# Point defects in crystals that contain magnesium, with computed maximum gap near the Fermi level and maximum atomic spin moment

For 6 point defects in crystals that contain magnesium, the maximum gap near the Fermi level and maximum atomic spin moment were calculated with BLYP, using SIESTA 5.4.2, and the results are collected in the following table. Before the values were computed, the structures were relaxed with PBE.

\begin{tabular}{lrrrr}
\hline
crystal & crystal structure & defect & max. gap near the Fermi level (eV) & max. spin moment of an atom (μB) \\
\hline
LiMg6GaO8 & P4/mmm & Au-doped, cell of 32 atoms & 0.9 & 0.5 \\
Mg2SiSnN4 & I-4 & C-doped, cell of 40 atoms & 1.3 & 0.5 \\
MgZn5O6 & Cm & Zn vacancy (site 4 of 5), cell of 23 atoms & 1.4 & 0.4 \\
Ba2MgWO6 & Fm-3m & Ba vacancy, cell of 29 atoms & 2.7 & 0.2 \\
MgZnGe2O6 & R3 & Li-doped, cell of 40 atoms & 2.8 & 0.1 \\
MgHfAl2O6 & Imm2 & Bi-doped, cell of 40 atoms & 2.9 & 0.4 \\
\hline
\end{tabular}

A tendency can be seen in the table: where the maximum gap near the Fermi level is larger, the maximum atomic spin moment is usually smaller. An exception to this is found in Bi-doped MgHfAl2O6 and the Ba vacancy in Ba2MgWO6. The maximum gap near the Fermi level of Bi-doped MgHfAl2O6 is larger (2.9 eV against 2.7 eV), yet its maximum atomic spin moment is larger, at 0.4 μB compared with 0.2 μB. At one end of the range lies Bi-doped MgHfAl2O6, whose maximum gap near the Fermi level of 2.9 eV is the largest in the table. At the other end lies Au-doped LiMg6GaO8, with 0.9 eV.